# Calculated defect formation energy and maximum shift of a host atom of point defects in crystals that contain phosphorus

The table gives the defect formation energy and maximum shift of a host atom of 20 point defects in crystals that contain phosphorus, all of which I computed at the r2SCAN level using VASP 6.6.1.

```
crystal      crystal structure                                                            defect  defect formation energy (eV)  max. shift of a host atom (Å)
In4AsPN2                 I-42m                                P-on-As antisite, cell of 32 atoms                        −0.172                           0.06
B6P                       R-3m                         B vacancy (next to 6 B), cell of 27 atoms                         4.727                           0.26
Sc3Al3Ga2P8               Cmm2  Ga-on-P antisite (next to 2 Al, 1 Ga and 1 Sc), cell of 32 atoms                         2.949                           0.44
Cd2AsP3                     C2                                 Cd interstitial, cell of 25 atoms                         1.547                           0.21
CdP2                    Pna2_1                                  P interstitial, cell of 25 atoms                         2.303                           0.87
Al3SbAsP                  P3m1                                      As vacancy, cell of 23 atoms                         4.402                           0.34
GaIn5As5P                 P3m1                 As-on-In antisite (site 5 of 5), cell of 36 atoms                         2.064                           0.02
Al4In2As3P3                 Cm                  P-on-Al antisite (site 3 of 4), cell of 36 atoms                         3.229                           0.14
TaNb3P4                     C2                         P vacancy (site 3 of 3), cell of 31 atoms                         4.483                           0.05
Y2PCl3                  P4/mmm                                       Y vacancy, cell of 23 atoms                         5.816                           0.11
ZrCuSiP                 P4/nmm                                      Zr vacancy, cell of 31 atoms                         4.982                           0.07
GaInSbP                   Pmm2                                P-on-Sb antisite, cell of 32 atoms                        −0.452                           0.20
AlIn4P5                    R3m                         P vacancy (site 1 of 5), cell of 29 atoms                         2.837                           0.48
Al5As3P2                   R3m                         P vacancy (site 1 of 2), cell of 39 atoms                         4.485                           0.48
B5As2P3                    R3m                                 Li interstitial, cell of 41 atoms                         1.696                           0.06
MgSnP2                   I-42d                                      Mg vacancy, cell of 31 atoms                         4.420                           0.10
Al2InP3                   Pmm2                         P vacancy (site 4 of 4), cell of 23 atoms                         4.870                           0.15
Al2GaP3                   P3m1               P vacancy (next to 3 Al and 1 Ga), cell of 23 atoms                         4.400                           0.43
Al4In2P5N                   Cm                  P-on-Al antisite (site 3 of 4), cell of 24 atoms                         2.944                           0.13
GaAlP2                    P3m1                                      Al vacancy, cell of 35 atoms                         5.388                           0.08
```

- The defect formation energy ranges from −0.452 eV for the P-on-Sb antisite in GaInSbP to 5.816 eV for the Y vacancy in Y2PCl3.
- No consistent trend links the defect formation energy to the maximum shift of a host atom among these crystals.
- For the P vacancy in Al5As3P2 and the Mg vacancy in MgSnP2, the maximum shifts of a host atom (0.48 Å and 0.10 Å) differ clearly, although the defect formation energies (4.485 eV and 4.420 eV) are nearly the same.

The energies I report are for neutral defects, where the exchanged atoms come from or go to the pure elements.